The data set covers 9 crystals of space group Pc that contain oxygen. For each of them it gives the mean nearest-neighbour distance, density and lattice parameter c, calculated with PET-OMat-S using UPET.

```
crystal  mean nearest-neighbour distance (Å)  density (g/cm³)   c (Å)
HfWN2O2                                 2.02           10.485  5.2374
ZrWO4                                   2.11            7.934  5.3415
HfVO4                                   1.94            7.442  5.3646
ZrSnO4                                  2.05            6.216  5.5636
ZrVO4                                   1.94            5.146  5.4010
ZrTiO4                                  1.93            5.010  5.4089
TiNbO4                                  1.99            4.898  5.6715
MgZn3O4                                 1.99            4.777  6.2261
TiVO4                                   1.90            4.274  5.4787
```

Of all entries, MgZn3O4 has the largest lattice parameter c (6.2261 Å) and HfWN2O2 the smallest (5.2374 Å). As a tendency, density drops as lattice parameter c grows. Entries with a larger lattice parameter c generally show a lower density. Against this tendency, ZrSnO4 has a larger lattice parameter c than ZrTiO4 (5.5636 Å against 5.4089 Å) but a higher density (6.216 g/cm³ against 5.010 g/cm³).